Results for silver vacancies: defect formation energy, maximum gap near the Fermi level and outward shift of the neighbours

For 9 silver vacancies, defect formation energy, maximum gap near the Fermi level and outward shift of the neighbours were calculated with r2SCAN in the unnamed plane-wave code and are given in the table.

```
crystal    crystal structure                                      defect  defect formation energy (eV)  max. gap near the Fermi level (eV)  mean outward shift of neighbours (Å)
CuAgBr2                P-4m2                Ag vacancy, cell of 31 atoms                          -0.2                                1.11                                  -0.1
AgInTe2                P-4m2                Ag vacancy, cell of 31 atoms                           0.6                                0.42                                  -0.2
Cu3AgO2                 R-3m                Ag vacancy, cell of 23 atoms                           0.6                                1.05                                  -0.2
Na3Ag2Cl5               Immm                Ag vacancy, cell of 29 atoms                           1.0                                3.00                                   0.2
InAgSe2                I-42d                Ag vacancy, cell of 31 atoms                           1.0                                0.65                                  -0.2
AgHgAsS3                  Cc                Ag vacancy, cell of 35 atoms                           1.1                                1.24                                   0.1
ScZrAgS4                Imma                Ag vacancy, cell of 27 atoms                           1.3                                1.01                                   0.0
BaAg2O2             I4_1/amd                Ag vacancy, cell of 29 atoms                           1.4                                2.27                                   0.2
Ag2ReTcO8                I-4  Ag vacancy (site 1 of 2), cell of 23 atoms                           1.9                                2.11                                   0.1
```

A tendency showed between outward shift of the neighbours and maximum gap near the Fermi level: the two mostly rose together. Against this tendency, the Ag vacancy in ScZrAgS4 had a larger outward shift of the neighbours than the Ag vacancy in CuAgBr2 (0.0 Å and -0.1 Å) but a smaller maximum gap near the Fermi level (1.01 eV and 1.11 eV). Of the crystals listed, the Ag vacancy in Na3Ag2Cl5 had the largest maximum gap near the Fermi level, 3.00 eV, and the Ag vacancy in AgInTe2 the smallest maximum gap near the Fermi level, 0.42 eV.

Only neutral defects were considered. Their energies assume exchange of atoms with the pure elements.